# Data for films with (11-20) faces that contain platinum: ionisation energy, surface energy and electron affinity

Calculations with PBEsol in VASP were performed for 6 films with (11-20) faces that contain platinum, and the resulting ionisation energy, surface energy and electron affinity are collected in the table below.

```json
[
  {"crystal": "Rb4PdPtC4(11-20)", "crystal structure": "P-3m1", "film": "10.7 Å", "ionisation energy (eV)": 2.255, "surface energy (J/m²)": 0.33, "electron affinity (eV)": 1.2},
  {"crystal": "Cs2PtC2(11-20)", "crystal structure": "P-3m1", "film": "8.4 Å", "ionisation energy (eV)": 2.274, "surface energy (J/m²)": 0.32, "electron affinity (eV)": 1.6},
  {"crystal": "K4PdPt(11-20)", "crystal structure": "R-3m", "film": "8.0 Å", "ionisation energy (eV)": 3.091, "surface energy (J/m²)": 0.25, "electron affinity (eV)": 2.3},
  {"crystal": "Y2PdPtBi2(11-20)", "crystal structure": "R3m", "film": "9.4 Å", "ionisation energy (eV)": 3.625, "surface energy (J/m²)": 1.17, "electron affinity (eV)": 3.6},
  {"crystal": "Hf2NiPtGe2(11-20)", "crystal structure": "R3m", "film": "4.2 Å", "ionisation energy (eV)": 4.142, "surface energy (J/m²)": 2.06, "electron affinity (eV)": 3.9},
  {"crystal": "Hf2NiPtSn2(11-20)", "crystal structure": "R3m", "film": "4.4 Å", "ionisation energy (eV)": 4.243, "surface energy (J/m²)": 1.84, "electron affinity (eV)": 4.0}
]
```

The lowest surface energy is obtained for K4PdPt(11-20), with 0.25 J/m², and the highest for Hf2NiPtGe2(11-20), with 2.06 J/m². As a rule, the crystals with the larger electron affinity are also those with the higher surface energy.

This does not hold for K4PdPt(11-20) and Rb4PdPtC4(11-20). The electron affinity of K4PdPt(11-20) is larger (2.3 eV against 1.2 eV), but its surface energy is lower (0.25 J/m² against 0.33 J/m²). Taken together, the 3 crystals that contain palladium give a mean surface energy of 0.58 J/m², the remaining ones a mean of 1.41 J/m².